## Elastic constant C44, shear modulus and density of crystals that contain hafnium

Each row gives elastic constant C44, shear modulus and density for one of 19 crystals that contain hafnium. The values come from SevenNet-0 calculations in SevenNet.

```
crystal	structure	C44 (GPa)	shear modulus (GPa)	density (g/cm³)
BaHfO2	R3m	23.40	21.1	7.04
Hf2Nb2CrN5	R3m	52.36	47.9	10.10
HfTiCN	P4/mmm	107.28	144.9	9.44
KLaHf2O6	P4/mmm	72.21	87.6	7.46
Hf2AlN	R-3m	48.11	51.1	10.37
Zr5Hf2N7	R-3m	123.18	98.7	8.91
ScHf2C3	P-3m1	150.97	135.7	9.50
La2HfPbO6	R-3	31.01	37.6	7.64
BaHfSO2	P4/mmm	45.84	70.8	6.93
Hf4CN2	I4/mmm	69.46	84.2	13.06
Sr2HfTiO6	P4/mmm	89.17	97.4	6.22
Hf3Au4	R-3	16.90	18.7	16.16
Hf2Ti2VN5	R3m	105.24	84.0	9.19
Hf4NbC5	R-3m	181.61	146.8	11.69
HfTaO4	P-4m2	28.36	54.0	10.60
ZrHfN2	P4/nmm	76.01	92.5	10.30
HfZn2GeO6	R3	78.57	81.3	7.32
HfTiSiGeO8	I-4m2	58.01	77.8	5.73
HfMoN2	P-3m1	77.37	72.4	11.55
```

In most cases, the crystal with the higher elastic constant C44 also has the higher shear modulus. The tendency does not hold for Hf2Ti2VN5 and ZrHfN2. Here Hf2Ti2VN5 has the higher elastic constant C44, 105.24 GPa against 76.01 GPa, but a lower shear modulus, 84.0 GPa against 92.5 GPa. The same happens for HfZn2GeO6 and KLaHf2O6. Of the two, HfZn2GeO6 has the higher elastic constant C44 (78.57 GPa vs. 72.21 GPa). Its shear modulus is still lower (81.3 GPa vs. 87.6 GPa). Not all of these crystals are known to be makeable. The calculations do not settle this, and some exist only on paper.